Using VASP, we computed the volume per atom and transverse speed of sound of 10 crystals of two elements at the optB86b-vdW level. The results are listed in the table.

\begin{tabular}{lrrr}
\hline
crystal & structure & volume per atom (Å³) & transverse speed of sound (km/s) \\
\hline
YSb & rock salt & 29.23 & 2.5 \\
ThBi & NiAs type & 34.50 & 1.5 \\
SiGe & zinc blende & 21.95 & 3.8 \\
Ga2Au & antifluorite & 19.34 & 1.3 \\
AlN & zinc blende & 10.57 & 6.1 \\
NiSi2 & fluorite & 13.34 & 3.1 \\
VC & rock salt & 8.88 & 6.1 \\
YBi & rock salt & 30.96 & 2.0 \\
NbGe & rock salt & 18.15 & 2.6 \\
ScSi3 & Cu3Au type & 15.55 & 3.5 \\
\hline
\end{tabular}

A higher transverse speed of sound is, for most of the crystals, accompanied by a smaller volume per atom. Comparing YSb and Ga2Au shows a deviation from this behaviour, since YSb combines a higher transverse speed of sound (2.5 km/s against 1.3 km/s) with a volume per atom that is larger (29.23 Å³ against 19.34 Å³).